Band gaps of crystals that contain nitrogen

For 10 crystals that contain nitrogen, band gaps were computed at the PBEsol+SOC level with GPAW, as listed below. Structures were relaxed beforehand with LDA. The mean atomic mass is derived from the composition alone, not from the calculations.

| crystal | structure | band gap (eV) | mean atomic mass (u) |
|---|---|---|---|
| GaIn2N3 | P-3m1 | 0.57 | 56.90 |
| ZrHfCN | R3m | 0.00 | 73.93 |
| GaAlN2 | P-6m2 | 2.12 | 31.18 |
| YAlN2 | P-6m2 | 0.49 | 35.98 |
| HfTaCN | R3m | 0.00 | 96.36 |
| Al2GaSbN2 | P3m1 | 0.00 | 45.58 |
| HfNbCN | R3m | 0.00 | 74.35 |
| ScAlN2 | P-6m2 | 1.62 | 24.99 |
| HfVCN | R3m | 0.00 | 63.86 |
| InAlN2 | P-6m2 | 0.80 | 42.45 |

Averaged over the 4 crystals that contain carbon, the band gap is 0.00 eV. The remaining entries average 0.93 eV. Crystals with a larger band gap mostly have a lower mean atomic mass. Counterexample: GaIn2N3, band gap 0.57 eV, mean atomic mass 56.90 u, against YAlN2, band gap 0.49 eV, mean atomic mass 35.98 u. The band gap is larger for GaIn2N3, the mean atomic mass higher.